# Single layers: electron affinity, ionisation energy and net spin moment per atom

The table lists the electron affinity, ionisation energy and net spin moment per atom of 6 single layers. All values were calculated with r2SCAN+rVV10 in VASP 6.6.1. Before these calculations, all structures had been relaxed with r2SCAN.

```
crystal,electron affinity (eV),ionisation energy (eV),net moment per atom (μB)
FeCl3,6.555,7.789,1.250
VCl3,6.120,6.646,0.500
VClO,5.549,5.776,0.667
VBrO,5.310,5.549,0.667
TiCl3,5.104,5.696,0.250
TiBr3,4.923,5.544,0.250
```

- The electron affinity generally increases with the ionisation energy. This holds for most, though not necessarily all, of the crystals.
- TiCl3 and VBrO run against this trend. TiCl3 has the higher ionisation energy (5.696 eV against 5.549 eV). Yet its electron affinity is smaller, at 5.104 eV against 5.310 eV.
- Of all crystals listed, FeCl3 has the highest ionisation energy (7.789 eV). TiBr3 has the lowest ionisation energy (5.544 eV).